Below, 7 crystals that contain sulfur are listed together with their band gaps, which were obtained from PBE+D3(BJ) calculations in VASP. Relaxation of the crystal structures was carried out earlier with PBEsol. It should be kept in mind that the mean atomic mass is given by the formula alone.

```
crystal,mean atomic mass (u),band gap (eV)
HgPbTeS (P3m1),141.86,0.0
CuS (P6_3/mmc),47.80,0.0
InAgS2 (P-4m2),71.70,0.2
Be2Cd3TeS4 (I-4m2),61.11,0.5
Zn5CdTe2S4 (Cm),68.56,0.8
Ag2S (Pn-3m),82.60,1.7
GeSnSeS3 (P1),61.08,1.8
```

Across these crystals, the band gap gives no clear indication of the mean atomic mass.